For 9 crystals of space group I-42m I calculated the volume per atom, reflectance at 589 nm and extinction coefficient at 589 nm with PBEsol, using GPAW. The results are in the table.

| crystal | volume per atom (Å³) | reflectance at 589 nm (%) | extinction coefficient at 589 nm |
|---|---|---|---|
| Zr3HfO8 | 10.989 | 16.7 | 0.0 |
| GaInCu2S4 | 19.650 | 27.1 | 0.7 |
| ZnCu2GeSe4 | 21.500 | 27.6 | 0.7 |
| GaInAg2S4 | 22.456 | 24.4 | 0.5 |
| ZrZnCu2Se4 | 22.553 | 43.0 | 1.6 |
| CdCu2GeSe4 | 22.715 | 27.5 | 0.8 |
| Cu2ZnSnSe4 | 22.726 | 29.1 | 0.8 |
| Cu2HgSnSe4 | 24.265 | 31.3 | 1.3 |
| Cu2HgGeTe4 | 27.963 | 34.1 | 1.2 |

The volume per atom ranged from 10.989 Å³ for Zr3HfO8 up to 27.963 Å³ for Cu2HgGeTe4. Crystals with a higher extinction coefficient at 589 nm mostly had a larger volume per atom as well. ZrZnCu2Se4 and Cu2ZnSnSe4 did not fit this. The extinction coefficient at 589 nm of ZrZnCu2Se4 was higher (1.6 against 0.8), but its volume per atom was smaller, 22.553 Å³ against 22.726 Å³. These results said nothing about whether each crystal can actually be made. Some of them exist only on paper.